# Density and elastic constant C12 of crystals that contain silicon

I calculated the density and elastic constant C12 of 11 crystals that contain silicon with MACE-MPA-0, using MACE, and collected the results in the table below.

```
crystal       structure  density (g/cm³)  C12 (GPa)
Nb3Cr3Si2           R32              7.2     148.44
NiPtSiGe           P4mm             10.5     128.53
Co4SiGe3             R3              8.4     125.74
Ni2Si      antifluorite              6.4     125.04
ZrWSiC              R3m              9.2      91.35
ScPdSi            P-62m              6.0      68.13
ErNiCuSi2         I-4m2              7.5      60.28
SiGe6Sn3            R3m              5.2      43.27
Si3Sn13            P3m1              5.2      37.36
Si2Ge3Pb          I-4m2              5.4      28.97
SiSnSe4             I-4              4.2       0.72
```

The density ranges from 4.2 g/cm³ for SiSnSe4 up to 10.5 g/cm³ for NiPtSiGe. As a rule, the density is higher where the elastic constant C12 is higher, though not in every case.

Against this tendency, the density of Nb3Cr3Si2 (7.2 g/cm³) is lower than that of ZrWSiC (9.2 g/cm³), although Nb3Cr3Si2 has a higher elastic constant C12 (148.44 GPa against 91.35 GPa). The 3 crystals that contain tin have a mean density of 4.9 g/cm³, the others one of 7.6 g/cm³.